# Results for crystals of three elements: maximum atomic spin moment and degree of spin polarisation near the Fermi level

The table lists the maximum atomic spin moment and degree of spin polarisation near the Fermi level of 11 crystals of three elements, calculated with rev-vdW-DF2 in VASP 6.6.1. Structures relaxed previously with PBE were used for these calculations.

```
crystal,structure,max. spin moment of an atom (μB),degree of spin polarisation (%)
TiCrB,P-62m,0.8,45.57
MnFe2Co,P4mm,2.6,52.37
Ta3Mn3Sb2,Pmm2,2.3,27.14
TiCrSb,P-62m,2.2,15.63
Mn5FeSn2,Amm2,1.7,9.58
Al3FeCo4,P4/mmm,2.8,48.44
Fe2Ni5Pt,Pmmm,2.9,60.15
HfV2O6,C222,0.9,89.72
KFe2As2,I4/mmm,0.9,63.70
MnAlGe,P4/nmm,1.9,26.36
HfCoSi,half-Heusler,0.5,28.62
```

The degree of spin polarisation near the Fermi level and the maximum atomic spin moment do not appear to be related in any clear way here. For Fe2Ni5Pt, a maximum atomic spin moment of 2.9 μB is obtained, the largest in the table. The smallest, 0.5 μB, is obtained for HfCoSi.